### Density and formation energy of crystals that contain tin

This table records the density and formation energy obtained for 12 crystals that contain tin. All values were calculated with r2SCAN+rVV10 in VASP.

| crystal | structure | density (g/cm³) | formation energy (eV/atom) |
|---|---|---|---|
| SiSnC2 | Pmm2 | 4.681 | 0.75 |
| SiSn2Pb | R3m | 6.036 | 0.24 |
| Si2Ge11Sn3 | Pm | 5.125 | 0.07 |
| SnBiSbTe4 | R3m | 7.033 | -0.07 |
| ZnSnN2 | R3m | 6.503 | -0.08 |
| GeSnSe4 | P-3m1 | 5.686 | -0.28 |
| SnS | NiAs type | 5.124 | -0.39 |
| PbSnS2 | Amm2 | 6.524 | -0.63 |
| MgSnSe2 | P-6m2 | 3.822 | -0.69 |
| TiSn2S6 | P-31m | 3.984 | -0.84 |
| Ti3SnS8 | P-3m1 | 3.538 | -1.27 |
| SnO | P4/nmm | 6.518 | -1.45 |

Comparing formation energy with density for these crystals gave no clear tendency in either direction. Of the entries, 3 contain silicon. Their mean formation energy was 0.35 eV/atom, compared with -0.63 eV/atom for the others. The calculated formation energy was highest for SiSnC2 (0.75 eV/atom) and lowest for SnO (-1.45 eV/atom).